This section reports calculated formation energy and minimum direct gap for 6 crystals of space group C2/m that contain tellurium. All values come from HSE06 calculations carried out in VASP 6.6.1.

```
crystal,formation energy (eV/atom),minimum direct gap (eV)
SnPb5Te6,-0.4366,0.9
Pb2TeSe,-0.5272,1.0
HgPb4Te5,-0.3680,1.0
Sn2Te5,-0.0951,1.1
ZnPb4Te5,-0.4029,1.1
CdPb4Te5,-0.4462,1.4
```

The minimum direct gap and the formation energy do not appear to be related in any consistent way here. The formation energy ranges from -0.5272 eV/atom for Pb2TeSe up to -0.0951 eV/atom for Sn2Te5.